Crystals that contain samarium and their calculated maximum atomic spin moment and density of states near the Fermi level

We consider 9 crystals that contain samarium. Their maximum atomic spin moment and density of states near the Fermi level, given in the table, are results of r2SCAN calculations carried out in VASP. The geometries were not optimized anew: they had been relaxed beforehand with PBEsol.

| crystal | structure | max. spin moment of an atom (μB) | DOS within 0.2 eV of the Fermi level (states/eV per atom) |
|---|---|---|---|
| SmSbTe | P4/nmm | 5.148 | 1.24 |
| SmInRh2Bi | I4mm | 5.422 | 1.12 |
| SmCd | CsCl type | 5.401 | 3.57 |
| Sm2SbO2 | I4/mmm | 4.959 | 1.15 |
| SmO | rock salt | 5.409 | 1.14 |
| SmMn2AlAs | I4mm | 5.228 | 1.41 |
| SmFeNiSn2 | I-4m2 | 5.325 | 1.28 |
| Sm2TeO2 | I4/mmm | 4.942 | 1.18 |
| LaSmCl6 | P-6 | 4.942 | 0.68 |

The density of states near the Fermi level is highest for SmCd, which reaches 3.57 states/eV per atom, and lowest for LaSmCl6, which has 0.68 states/eV per atom. No clear tendency links the density of states near the Fermi level with the maximum atomic spin moment in this set of crystals.